The table covers 8 zirconium-doped crystals. Their density of states near the Fermi level, change in volume per atom and substitution energy were not measured but calculated, using r2SCAN+D3(BJ) as implemented in the unnamed plane-wave code.

| crystal | crystal structure | defect | DOS within 0.4 eV of the Fermi level (states/eV per atom) | change in volume (%) | substitution energy (eV) |
|---|---|---|---|---|---|
| TiNb2PtS8 | P3m1 | Zr-doped, cell of 48 atoms | 0.34 | 0.81 | −1.57 |
| Hf3Te2S4 | P3m1 | Zr-doped, cell of 36 atoms | 0.20 | 0.08 | −0.03 |
| HfTe2 | CdI2 type | Zr-doped, cell of 27 atoms | 0.20 | −0.01 | −0.23 |
| HfNbSnS6 | P3m1 | Zr-doped, cell of 36 atoms | 0.24 | 0.07 | 0.07 |
| TiTe2 | CdI2 type | Zr-doped, cell of 27 atoms | 0.45 | 1.62 | −0.54 |
| Ti | P6/mmm | Zr-doped, cell of 36 atoms | 1.01 | 1.18 | 0.32 |
| TiNbB2 | Amm2 | Zr-doped, cell of 28 atoms | 0.37 | 1.95 | 0.74 |
| Hf2TeSeS2 | P3m1 | Zr-doped, cell of 24 atoms | 0.17 | 0.09 | −0.05 |

A higher density of states near the Fermi level tended to go with a larger change in volume per atom in this table. Not every pair followed it. Zr-doped HfNbSnS6 had a higher density of states near the Fermi level than Zr-doped Hf2TeSeS2 (0.24 states/eV per atom against 0.17 states/eV per atom), but a change in volume per atom of 0.07 %, which was smaller than the 0.09 % of Zr-doped Hf2TeSeS2. Another exception was found for Zr-doped Ti, which had a higher density of states near the Fermi level than Zr-doped TiNbB2 (1.01 states/eV per atom and 0.37 states/eV per atom) but a change in volume per atom that was smaller (1.18 % and 1.95 %).

The energies listed are for neutral defects, taking the pure elements as the source and sink of exchanged atoms.